We worked through 13 films with (11-20) faces in CP2K 2026.2, computing the electron affinity, ionisation energy and band gap of each with LDA, and the results went into the table below. The structures we used had already been relaxed with PBEsol, a different method from the one used here.

```
crystal            crystal structure             film  electron affinity (eV)  ionisation energy (eV)  band gap (eV)
ZnS(11-20)                       R3m            3.8 Å                     3.2                     6.2          3.017
MgZnSe2(11-20)                   R3m           10.2 Å                     3.9                     5.9          2.012
AlGa3As2P2(11-20)                R3m            3.9 Å                     3.9                     5.6          1.710
GaInSbP(11-20)                  P3m1            4.2 Å                     3.9                     5.5          1.562
SiGe(11-20)                     R-3m  5.9 Å, H-capped                     3.0                     4.5          1.516
AlInP2(11-20)                   P3m1           10.0 Å                     4.2                     5.6          1.397
AlIn2Sb2As(11-20)               P3m1            4.4 Å                     3.8                     5.2          1.329
AlGa3As3P(11-20)                 R3m            7.9 Å                     4.2                     5.2          1.009
AlGaAsN(11-20)                  P3m1            5.3 Å                     4.3                     5.1          0.790
VGaC2(11-20)                     R3m            9.8 Å                     4.2                     4.7          0.538
GaInSb2(11-20)                   R3m           11.2 Å                     4.2                     4.7          0.479
GaIn2As3(11-20)                 P3m1            6.3 Å                     4.7                     5.0          0.331
ScGaN2(11-20)                   R-3m            4.7 Å                     4.0                     4.2          0.169
```

For band gap, the range ran from 0.169 eV for ScGaN2(11-20) up to 3.017 eV for ZnS(11-20). We saw band gap follow ionisation energy in the main, so that a higher ionisation energy usually went with a larger band gap. An exception we marked was AlGaAsN(11-20). Its ionisation energy of 5.1 eV was higher than the 4.5 eV of SiGe(11-20), but its band gap of 0.790 eV came out smaller than the 1.516 eV of SiGe(11-20). When we split the table, the 8 crystals that contain gallium averaged a band gap of 0.824 eV and the rest one of 1.854 eV.